# Table of minimum direct gap and mean nearest-neighbour distance for crystals that contain carbon

This table contains 8 crystals that contain carbon with their minimum direct gap and mean nearest-neighbour distance, calculated with PBEsol in the unnamed plane-wave code.

```
crystal        structure  minimum direct gap (eV)  mean nearest-neighbour distance (Å)
ZrSi3C4             P3m1                      0.5                                 1.92
TiSi4C5            I-4m2                      0.9                                 1.90
Be2C        antifluorite                      4.1                                 1.87
Si4SnC5             P3m1                      2.1                                 1.90
Ca2C        antifluorite                      0.2                                 2.69
Ag2SeC2SN2            Pm                      2.3                                 1.56
HfSi4C5              R3m                      1.3                                 1.91
Cs2PdC2            P-3m1                      1.7                                 2.21
```

The largest value of mean nearest-neighbour distance belongs to Ca2C (2.69 Å), the smallest to Ag2SeC2SN2 (1.56 Å). Mean nearest-neighbour distance and minimum direct gap tend to move in opposite directions across the table. The tendency does not hold for Cs2PdC2 compared with TiSi4C5. Although Cs2PdC2 has the larger mean nearest-neighbour distance (2.21 Å, against 1.90 Å for TiSi4C5), its minimum direct gap of 1.7 eV is larger than the 0.9 eV of TiSi4C5. For Be2C and Si4SnC5, mean nearest-neighbour distance is nearly the same, 1.87 Å and 1.90 Å. Minimum direct gap, at 4.1 eV and 2.1 eV, is clearly different.